**Tabulated formation energy and mean nearest-neighbour distance of crystals that contain copper**

The table below lists the formation energy and mean nearest-neighbour distance of 19 crystals that contain copper, calculated with PET-OMat-S in UPET 0.3.1.

| crystal | structure | formation energy (eV/atom) | mean nearest-neighbour distance (Å) |
|---|---|---|---|
| Cu2NCl | C2 | 0.248 | 2.05 |
| Co2CuS4 | spinel | −0.428 | 2.25 |
| FeCu3Si4 | R3 | 0.053 | 2.42 |
| Al4Ni3Cu2Ir | P3m1 | −0.393 | 2.42 |
| Al6CoCu2 | P-3m1 | −0.235 | 2.45 |
| NaCuB2Te4 | I422 | 0.187 | 2.48 |
| NiCu3Ru | I4mm | 0.166 | 2.52 |
| NiCu3 | I4/mmm | 0.008 | 2.52 |
| NiCu2Ir | P3m1 | 0.073 | 2.55 |
| CoCu2Ag | P4/mmm | 0.183 | 2.55 |
| Li4AlCu2Ag | R-3m | −0.083 | 2.57 |
| V2CuAuTe4 | P-6m2 | −0.099 | 2.58 |
| Ni2CuSn | P4/mmm | −0.075 | 2.59 |
| Cu7Ge | Fm-3m | 0.003 | 2.59 |
| Cu2AgRh | P3m1 | 0.126 | 2.60 |
| NiCuAgSn | Pmm2 | 0.022 | 2.68 |
| In8CoCuPd2 | I4/mmm | −0.186 | 2.72 |
| CrCuTe2 | P-3m1 | −0.086 | 2.78 |
| CaCuBi | P6_3/mmc | −0.447 | 2.90 |

With 0.248 eV/atom, the formation energy of Cu2NCl is the highest in the table. That of CaCuBi, −0.447 eV/atom, is the lowest. Knowing the formation energy of a crystal in this table gives no clear indication of its mean nearest-neighbour distance. Averaged over the 3 crystals that contain aluminium, the formation energy is −0.237 eV/atom. For the remaining crystals the mean is −0.016 eV/atom.